# Niobium-doped crystals that contain tungsten and their calculated density of states near the Fermi level and substitution energy

For 15 niobium-doped crystals that contain tungsten we calculated the density of states near the Fermi level and substitution energy with PBEsol in VASP, and the table collects the results.

```
crystal	crystal structure	defect	DOS within 0.4 eV of the Fermi level (states/eV per atom)	substitution energy (eV)
ZrWC2	R-3m	Nb-doped, cell of 28 atoms	0.318	1.1
ZrWCO	R3m	Nb-doped, cell of 28 atoms	0.325	1.0
Ta3WMo3	R3m	Nb-doped, −2.25% biaxial strain in the (0001) plane, cell of 28 atoms	0.494	0.1
YTaW4	F-43m	Nb-doped, cell of 24 atoms	0.483	0.0
WMo3C4	Imm2	Nb-doped, cell of 32 atoms	0.238	0.0
WMo2C3	P-6m2	Nb-doped, cell of 24 atoms	0.249	0.0
TaWS4	–	Nb-doped, sheet, cell of 36 atoms	0.411	-0.1
TaWMoN3	P3m1	Nb-doped, cell of 24 atoms	0.462	-0.2
TaWSi4	Cmmm	Nb-doped, cell of 36 atoms	0.253	-0.2
W	bcc	Nb-doped, cell of 32 atoms	0.450	-0.3
WMo2	C2/m	Nb-doped, cell of 36 atoms	0.565	-0.3
WSi2	I4/mmm	Nb-doped, cell of 27 atoms	0.172	-0.5
WSiC2	P3m1	Nb-doped, cell of 32 atoms	0.328	-0.8
Pt2W	Immm	Nb-doped, cell of 27 atoms	0.510	-1.2
WMoN2	P3m1	Nb-doped, cell of 32 atoms	0.410	-1.7
```

If you scan the substitution energy column, the top value belongs to Nb-doped ZrWC2 with 1.1 eV and the bottom value to Nb-doped WMoN2 with -1.7 eV. The density of states near the Fermi level and the substitution energy seem unrelated for these crystals, at least in any way the table makes clear.

These defect energies are for neutral defects, with atoms exchanged with the pure elements.